### Work function and density of states near the Fermi level of sheets that contain hafnium

The table below lists the work function and density of states near the Fermi level of 11 sheets that contain hafnium, as calculated with PBE+D3(BJ) in VASP.

| crystal | form | work function (eV) | DOS within 0.2 eV of the Fermi level (states/eV per atom) |
|---|---|---|---|
| Hf2Te3S3 | 3 layers | 4.78 | 0.19 |
| HfNbSe4 | 3 layers | 5.01 | 0.43 |
| Hf2Te2SeS | single layer | 4.82 | 0.19 |
| Hf4Te6SeS | single layer | 4.73 | 0.20 |
| HfTe2 | 5 layers | 4.74 | 0.29 |
| HfNbS4 | single layer | 5.35 | 0.41 |
| Zr2HfTaS8 | 2 layers | 5.29 | 0.34 |
| HfTe3 | single layer | 4.64 | 0.34 |
| HfVTe4 | 2 layers | 4.84 | 0.50 |
| ZrHf2TaSe8 | 2 layers | 5.03 | 0.30 |
| HfTaTe4 | single layer | 4.41 | 0.53 |

A similar work function does not guarantee a similar density of states near the Fermi level: Hf2Te2SeS and HfVTe4, at 4.82 eV and 4.84 eV, have a density of states near the Fermi level of 0.19 states/eV per atom and 0.50 states/eV per atom respectively. No clear relation between the work function and the density of states near the Fermi level is evident in this table. A mean density of states near the Fermi level of 0.27 states/eV per atom is found for the 5 crystals that contain sulfur, as against 0.40 states/eV per atom for the rest of the table.